## Gap between filled and empty levels and substitution energy of tellurium-doped crystals: calculated values

This table contains 14 tellurium-doped crystals. Their gap between filled and empty levels and substitution energy were computed in GPAW with r2SCAN.

| crystal | crystal structure | defect | gap between filled and empty levels (eV) | substitution energy (eV) |
|---|---|---|---|---|
| CaF2 | fluorite | Te-doped, cell of 24 atoms | 1.755 | 10.161 |
| CdS | zinc blende | Te-doped, cell of 32 atoms | 0.929 | 3.166 |
| Al4SbAs3 | Pmm2 | Te-doped, cell of 32 atoms | 0.000 | 0.609 |
| Hf4CoIr3Sb4 | P-43m | Te-doped, cell of 24 atoms | 0.000 | 1.405 |
| Al2In3As5 | Cm | Te-doped, cell of 30 atoms | 0.000 | 1.111 |
| Al3In2As3P2 | R3m | Te-doped, cell of 30 atoms | 0.000 | 1.362 |
| MgCdS2 | P3m1 | Te-doped, cell of 36 atoms | 2.385 | 1.254 |
| ZnS | zinc blende | Te-doped, cell of 32 atoms | 1.569 | 4.246 |
| Cd3Hg3Se5S | P3m1 | Te-doped, cell of 36 atoms | 0.159 | 0.486 |
| MgSiAs2 | I-42d | Te-doped, cell of 32 atoms | 0.000 | 1.250 |
| MgSe | wurtzite | Te-doped, cell of 36 atoms | 3.258 | 0.968 |
| ZnCdSeS | P3m1 | Te-doped, cell of 36 atoms | 1.181 | 0.531 |
| ZrSeS | Imma | Te-doped, cell of 24 atoms | 0.191 | 0.879 |
| BaS2 | C2/c | Te-doped, cell of 24 atoms | 1.659 | 0.737 |

No consistent trend of the gap between filled and empty levels with the substitution energy could be identified in the table. Averaged over the 4 crystals that contain arsenic, the gap between filled and empty levels is 0.000 eV, while the remaining crystals average 1.309 eV.

The defects are taken as neutral, and their energies refer to atoms exchanged with the pure elements.